Computed density, Young's modulus, minimum optical phonon frequency and elastic constant C33 of selected crystals of three elements

For 10 crystals of three elements, the density, Young's modulus, minimum optical phonon frequency and elastic constant C33 were calculated in UPET 0.3.1 with PET-MAD-S 1.6. The results are tabulated here.

\begin{tabular}{lrrrr}
\hline
crystal & density (g/cm³) & Young's modulus (GPa) & min. optical phonon at Γ (cm⁻¹) & C33 (GPa) \\
\hline
GaInAs2 (P3m1) & 5.4 & 80.4 & 54 & 129 \\
Cd2SeS (R-3m) & 6.5 & 85.5 & 57 & 116 \\
Cd4HgTe5 (I-4) & 6.1 & 25.9 & 25 & 43 \\
MgCu4S5 (I-4) & 4.0 & 47.4 & 89 & 98 \\
Ca2AuN (R3m) & 6.0 & 81.0 & 83 & 112 \\
Pb2SbCl (P3m1) & 6.4 & 9.6 & 43 & 45 \\
Cs3Br2Cl (P-6m2) & 3.5 & 14.1 & 34 & 25 \\
ScAuSe2 (P3m1) & 6.4 & 29.9 & 72 & 24 \\
InCuSe2 (P-4m2) & 5.7 & 56.8 & 54 & 74 \\
In2AsP (P3m1) & 5.2 & 72.1 & 41 & 120 \\
\hline
\end{tabular}

A higher elastic constant C33 mostly goes with a higher Young's modulus in this table. Pb2SbCl runs against this: its elastic constant C33 is higher than that of ScAuSe2 (45 GPa against 24 GPa), yet its Young's modulus is lower (9.6 GPa against 29.9 GPa). ScAuSe2 sits at the bottom in elastic constant C33 with 24 GPa. GaInAs2 sits at the top with 129 GPa.